### Calculated c-axis Drude plasma energy, density, basal-plane product of resistivity and mean free path and volume per atom for crystals of space group R-3m

The following table gives c-axis Drude plasma energy, density, basal-plane product of resistivity and mean free path and volume per atom for 18 crystals of space group R-3m, as calculated by Quantum ESPRESSO at the PBEsol level.

```
crystal  c-axis Drude plasma energy (eV)  density (g/cm³)  basal-plane product of resistivity and mean free path (×10⁻¹⁶ Ω m²)  volume per atom (Å³)
IrRu                                9.58           17.779                                                                3.847                 13.70
InBP2                               9.42            5.099                                                                8.111                 15.27
Ag                                  9.02           10.740                                                                8.269                 16.68
Cu                                  8.74            9.359                                                                6.657                 11.28
GaAg                                7.95            8.900                                                                6.370                 16.57
CoIr                                7.54           16.727                                                                4.043                 12.47
AlAg                                7.14            6.907                                                                7.428                 16.21
CoRh                                6.92           10.925                                                                4.123                 12.30
VMoC2                               6.73            7.497                                                                6.013                  9.46
TiTaC2                              6.30           10.053                                                                9.503                 10.44
CuRh                                6.04           10.958                                                                4.767                 12.61
Li3Ga2                              5.21            3.626                                                               14.047                 14.68
Li3Al2                              5.06            1.565                                                               15.478                 15.87
TaAlC2                              4.67            9.326                                                               15.371                 10.32
Sc2PSe                              3.68            4.395                                                               12.750                 18.88
BaSi2                               2.80            4.037                                                               24.825                 26.53
Sc2SeS                              2.80            4.553                                                               13.021                 18.32
Sb                                  2.00            6.771                                                               66.563                 29.86
```

A larger basal-plane product of resistivity and mean free path mostly goes with a lower c-axis Drude plasma energy. The tendency does not hold for InBP2 compared with CoRh. Although InBP2 has the larger basal-plane product of resistivity and mean free path (8.111 ×10⁻¹⁶ Ω m², against 4.123 ×10⁻¹⁶ Ω m² for CoRh), its c-axis Drude plasma energy of 9.42 eV is higher than the 6.92 eV of CoRh. For the 3 entries that contain silver, the mean c-axis Drude plasma energy is 8.04 eV. It is 5.83 eV for all other entries.